The net spin moments per atom shown below were not measured but calculated, with PBE in VASP, for 6 crystals of space group Fm-3m that contain oxygen. The structures used here were not relaxed with the same method but had been relaxed beforehand with PBEsol. We should keep in mind that the mean atomic mass is fixed by the formula and is therefore not a calculated result.

| crystal | net moment per atom (μB) | mean atomic mass (u) |
|---|---|---|
| La2TiNiO6 | 0.2 | 48.04 |
| La2TiMnO6 | 0.1 | 47.66 |
| BaSrRu2O6 | 0.3 | 52.31 |
| La2TiFeO6 | 0.2 | 47.75 |
| TaFePb2O6 | 0.5 | 74.72 |
| Mg2TaFeO6 | 0.1 | 38.14 |

The mean net spin moment per atom is 0.2 μB for the 3 crystals that contain lanthanum and 0.3 μB for the crystals that remain. The net spin moment per atom and the mean atomic mass generally go up together here: where the net spin moment per atom is larger, the mean atomic mass is usually higher too.